VASP was used with PBEsol to calculate the density, volume per atom and bulk modulus of 7 crystals that contain lead. The table gives the results.

```
crystal,structure,density (g/cm³),volume per atom (Å³),bulk modulus (GPa)
Sr3PbF8,Pm-3m,5.30,16.25,74.52
Ca2Sn5Pb,Pmmm,6.95,26.32,48.82
LaPb3S4,Pm-3m,7.15,25.79,62.11
PbClF,P4/nmm,7.32,19.79,58.10
LiAgPbN2,P-4m2,7.87,14.78,84.90
Pb4TeSe2S,I4/mmm,8.17,29.12,51.84
LaAgPb2,P4/nmm,10.29,26.67,59.11
```

Where the bulk modulus is higher, the volume per atom is mostly smaller. LaPb3S4 is an exception. Its bulk modulus is higher than that of PbClF, 62.11 GPa against 58.10 GPa. Yet its volume per atom is larger, 25.79 Å³ against 19.79 Å³. For Pb4TeSe2S, the volume per atom is 29.12 Å³. No other crystal here reaches that. At the other end stands LiAgPbN2, with 14.78 Å³.